# Calculated shear modulus, mean nearest-neighbour distance and Poisson's ratio of crystals that contain indium

For 13 crystals that contain indium, the table reports the shear modulus, mean nearest-neighbour distance and Poisson's ratio as calculated with PET-MAD-S 1.6 in UPET 0.3.1.

```json
[
  {"crystal": "ScInTe2", "structure": "R-3m", "shear modulus (GPa)": 25, "mean nearest-neighbour distance (Å)": 3.049, "Poisson's ratio": 0.214},
  {"crystal": "Sc3AlInN5", "structure": "P2/m", "shear modulus (GPa)": 143, "mean nearest-neighbour distance (Å)": 2.180, "Poisson's ratio": 0.221},
  {"crystal": "In2TeS", "structure": "Fdd2", "shear modulus (GPa)": 15, "mean nearest-neighbour distance (Å)": 2.626, "Poisson's ratio": 0.251},
  {"crystal": "InBAsP", "structure": "P3m1", "shear modulus (GPa)": 48, "mean nearest-neighbour distance (Å)": 2.152, "Poisson's ratio": 0.259},
  {"crystal": "Al3Ga2InP5N", "structure": "Cm", "shear modulus (GPa)": 48, "mean nearest-neighbour distance (Å)": 2.230, "Poisson's ratio": 0.263},
  {"crystal": "Al2InP3", "structure": "P3m1", "shear modulus (GPa)": 40, "mean nearest-neighbour distance (Å)": 2.394, "Poisson's ratio": 0.274},
  {"crystal": "Al2Ga2InSb5", "structure": "R3m", "shear modulus (GPa)": 25, "mean nearest-neighbour distance (Å)": 2.680, "Poisson's ratio": 0.274},
  {"crystal": "In4CN3", "structure": "Pm-3m", "shear modulus (GPa)": 90, "mean nearest-neighbour distance (Å)": 2.344, "Poisson's ratio": 0.280},
  {"crystal": "Al5In3Sb8", "structure": "P3m1", "shear modulus (GPa)": 25, "mean nearest-neighbour distance (Å)": 2.709, "Poisson's ratio": 0.283},
  {"crystal": "GaIn3Sb4", "structure": "P-43m", "shear modulus (GPa)": 22, "mean nearest-neighbour distance (Å)": 2.740, "Poisson's ratio": 0.287},
  {"crystal": "GaIn4As2P3", "structure": "R3m", "shear modulus (GPa)": 30, "mean nearest-neighbour distance (Å)": 2.530, "Poisson's ratio": 0.292},
  {"crystal": "InC", "structure": "rock salt", "shear modulus (GPa)": 61, "mean nearest-neighbour distance (Å)": 2.393, "Poisson's ratio": 0.312},
  {"crystal": "InAs", "structure": "NiAs type", "shear modulus (GPa)": 14, "mean nearest-neighbour distance (Å)": 2.858, "Poisson's ratio": 0.402}
]
```

No crystal here exceeds ScInTe2 in mean nearest-neighbour distance (3.049 Å), and none falls below InBAsP (2.152 Å). Crystals with a higher shear modulus tend to have a smaller mean nearest-neighbour distance, though not in every case. ScInTe2 runs against this trend. Its shear modulus is higher than that of In2TeS (25 GPa against 15 GPa), yet its mean nearest-neighbour distance is larger (3.049 Å against 2.626 Å).